# Calculated volume per atom and band gap for crystals that contain lead

Here are 6 crystals that contain lead. The columns show volume per atom and band gap. These are calculated values. The method is PBE, and the program is the unnamed code. One column is not computed: the mean atomic mass. It is taken from the formula.

| crystal | volume per atom (Å³) | band gap (eV) | mean atomic mass (u) |
|---|---|---|---|
| PbO (Pca2_1) | 23.5 | 2.40 | 112 |
| PbF2 (anatase) | 24.2 | 4.09 | 82 |
| IrPb2 (cubic Laves) | 26.3 | 0.00 | 202 |
| Pb3F2 (R-3m) | 27.8 | 0.00 | 132 |
| Sn2Pb (cubic Laves) | 30.3 | 0.00 | 148 |
| Pb3Te2Se (Cmcm) | 33.8 | 1.06 | 159 |

The mean atomic mass and the band gap tend to move in opposite directions. A higher mean atomic mass usually comes with a smaller band gap. Pb3Te2Se and Pb3F2 break this trend. Pb3Te2Se has the higher mean atomic mass of the two, 159 u against 132 u. Yet its band gap is larger: 1.06 eV against 0.00 eV.